Calculations with mBJ in VASP 6.6.1 gave the minimum direct gaps of 16 crystals that contain nitrogen. The table shows the results. All structures were first relaxed with PBEsol. The calculations here used those structures. The mean atomic mass comes from the chemical formula, not from the calculations.

| crystal | mean atomic mass (u) | minimum direct gap (eV) |
|---|---|---|
| YScN2 (I4_1/amd) | 40 | 1.0 |
| AlGa3In2N6 (P3m1) | 46 | 1.7 |
| Sc2InN3 (P3m1) | 41 | 2.8 |
| GaPN2O (Cm) | 29 | 4.9 |
| ScAl2InN4 (P2/m) | 34 | 2.8 |
| LiNO3 (R-3c) | 14 | 5.3 |
| Zr2SN2 (P-3m1) | 49 | 2.3 |
| Ga2InN3 (R3) | 49 | 2.0 |
| Y3Sc2GaN6 (Cm) | 43 | 1.8 |
| Hf5SiN8 (R-3m) | 74 | 2.4 |
| Ca2ZnN2 (I4/mmm) | 35 | 1.9 |
| Al4InN5 (R-3m) | 29 | 4.2 |
| InAlN2 (P-4m2) | 42 | 2.1 |
| AlBN2 (P-4m2) | 16 | 4.5 |
| Al2InN3 (Immm) | 35 | 3.8 |
| GaAlN2 (R-3m) | 31 | 4.2 |

The minimum direct gap ranges from 1.0 eV for YScN2 to 5.3 eV for LiNO3. There is an inverse trend between the minimum direct gap and the mean atomic mass. Crystals with a larger minimum direct gap mostly show a lower mean atomic mass. An exception is Hf5SiN8. Its minimum direct gap of 2.4 eV is larger than the 1.0 eV of YScN2. Its mean atomic mass of 74 u is higher than the 40 u of YScN2. The 4 crystals that contain scandium have a mean minimum direct gap of 2.1 eV. The others have a mean of 3.3 eV.